Table entries give the volumes per atom for 18 crystals that contain titanium. These values come from SevenNet-l3i5 calculations carried out in SevenNet. Unlike the other columns, the mean atomic mass comes from the formula alone.

\begin{tabular}{lrr}
\hline
crystal & mean atomic mass (u) & volume per atom (Å³) \\
\hline
HfTiTa2O8 (Cmm2) & 59.69 & 12.0 \\
TiO2 (P2\_1/c) & 26.62 & 9.9 \\
TiF3 (ReO3 type) & 26.22 & 15.4 \\
SrTiO3 (I4/mcm) & 36.70 & 12.2 \\
ZrHf3TiN5 (Imm2) & 74.46 & 11.5 \\
TiSi3O8 (C2) & 21.68 & 17.8 \\
SrTi2SnO6 (P4mm) & 39.81 & 13.6 \\
Ti2In3Au3 (Amm2) & 128.89 & 19.3 \\
TiO2 (P4\_2/mnm) & 26.62 & 10.7 \\
TiSe (NiAs type) & 63.42 & 17.3 \\
TiSnS4 (Imma) & 49.14 & 22.6 \\
TiVC2 (Imma) & 30.71 & 9.6 \\
ZrHfTi2VN5 (Imm2) & 48.64 & 10.5 \\
TiW (Cmmm) & 115.85 & 16.2 \\
Hf2TiWO8 (Pm) & 59.72 & 12.1 \\
Sr2TiRuO6 (I4/m) & 42.02 & 12.4 \\
TiVO4 (P2\_1/m) & 27.13 & 16.9 \\
HfTi4VN6 (P3m1) & 42.08 & 9.8 \\
\hline
\end{tabular}

- The volume per atom ranges from 9.6 Å³ for TiVC2 to 22.6 Å³ for TiSnS4.
- There is no discernible relation between the volume per atom and the mean atomic mass in these data.
- Averaged over the 3 crystals that contain nitrogen, the volume per atom is 10.6 Å³. The remaining crystals average 14.5 Å³.